The values in this table come from PBEsol calculations in FLEUR and cover the Fermi velocities of 11 crystals of three elements. The crystal structures come from a prior relaxation with rev-vdW-DF2. The calculations do not produce the mean atomic mass. It comes directly from the chemical formula.

```
crystal         mean atomic mass (u)  mean Fermi velocity (×10⁵ m/s)
PdPtS2 (R3m)                   91.41                             5.8
CrTeSe (P3m1)                  86.19                             4.4
PdPtTe2 (R3m)                 139.18                             7.5
CoSO (P3m1)                    35.66                             1.9
InAgSi (I4mm)                  83.59                            10.0
B2TeC (P3m1)                   40.31                             6.2
CdSnTe2 (P4mm)                121.58                             4.6
GePbC2 (P3m1)                  75.96                             5.3
Al2PN (P-3m1)                  24.74                             9.8
B2PN (P-3m1)                   16.65                             9.8
PdPtSe2 (R3m)                 114.86                             6.3
```

The Fermi velocity does not follow the mean atomic mass in any clear way here. In the series PdPtS2 5.8 ×10⁵ m/s, PdPtSe2 6.3 ×10⁵ m/s, PdPtTe2 7.5 ×10⁵ m/s, one element moves down its group from entry to entry, and the Fermi velocity increases every time. The highest Fermi velocity belongs to InAgSi (10.0 ×10⁵ m/s), the lowest to CoSO (1.9 ×10⁵ m/s).